Each row is one of 13 crystals of space group P-4m2, and the columns give its volume per atom, Young's modulus and Debye temperature as calculated with PBE using VASP 6.6.1.

```
crystal     volume per atom (Å³)  Young's modulus (GPa)  elastic Debye temperature (K)
NbGe2Sn                    28.16                  16.35                            115
MgHgSe2                    28.76                  39.89                            179
Mg2SeS                     24.90                  48.15                            297
AlGaIn2Sb4                 33.23                  57.77                            218
Al4BiSb3                   30.96                  68.51                            257
In2PN                      20.84                  93.40                            310
Li2Zn2AsP                  16.77                 107.78                            424
AlGa3P4                    20.85                 124.25                            449
TiSiC2                     11.87                 166.41                            617
TaSiC2                     12.51                 168.63                            409
B2AsN                       9.67                 390.65                            914
AlBN2                       8.19                 433.05                           1192
SiC3                        8.08                 593.54                           1447
```

Among these crystals, SiC3 has the smallest volume per atom (8.08 Å³) and AlGaIn2Sb4 the largest (33.23 Å³). As a rule, the higher the Debye temperature, the smaller the volume per atom, though not without exceptions. An exception is AlGaIn2Sb4: its Debye temperature is higher than that of NbGe2Sn (218 K against 115 K), yet its volume per atom is larger (33.23 Å³ against 28.16 Å³). The same happens with AlGa3P4 and TaSiC2: the Debye temperature of AlGa3P4 is higher (449 K against 409 K), but its volume per atom of 20.85 Å³ is larger than the 12.51 Å³ of TaSiC2. Mean volume per atom: 10.82 Å³ for the 3 crystals that contain silicon, 22.23 Å³ for all others.

With PBE, volumes are usually a little larger than measured, which makes the densities a little too low.